Germanium-doped crystals: maximum gap near the Fermi level and maximum atomic spin moment

This table gives calculated maximum gap near the Fermi level and maximum atomic spin moment for 8 germanium-doped crystals. The method is r2SCAN, and the calculations were done in VASP 6.6.1. Before these calculations, the structures had been relaxed with PBEsol.

| crystal | crystal structure | defect | max. gap near the Fermi level (eV) | max. spin moment of an atom (μB) |
|---|---|---|---|---|
| AsI3 | – | Ge-doped, sheet, cell of 32 atoms | 1.8 | 0.180 |
| CdAs2O6 | P-31m | Ge-doped, cell of 27 atoms | 2.7 | 0.076 |
| NaNO3 | R-3c | Ge-doped, cell of 30 atoms | 3.4 | 0.223 |
| ScAl3O6 | R3 | Ge-doped, cell of 40 atoms | 3.2 | 0.348 |
| Al3GaO6 | R3 | Ge-doped, cell of 40 atoms | 3.6 | 0.359 |
| MoPO5 | P4/n | Ge-doped, cell of 28 atoms | 2.3 | 0.656 |
| Si3N4 | P31c | Ge-doped, cell of 28 atoms | 2.4 | 0.346 |
| FeAg2SnS4 | Fmm2 | Ge-doped, cell of 32 atoms | 0.4 | 3.287 |

Sorted by maximum gap near the Fermi level, the crystals show no orderly pattern in their maximum atomic spin moments.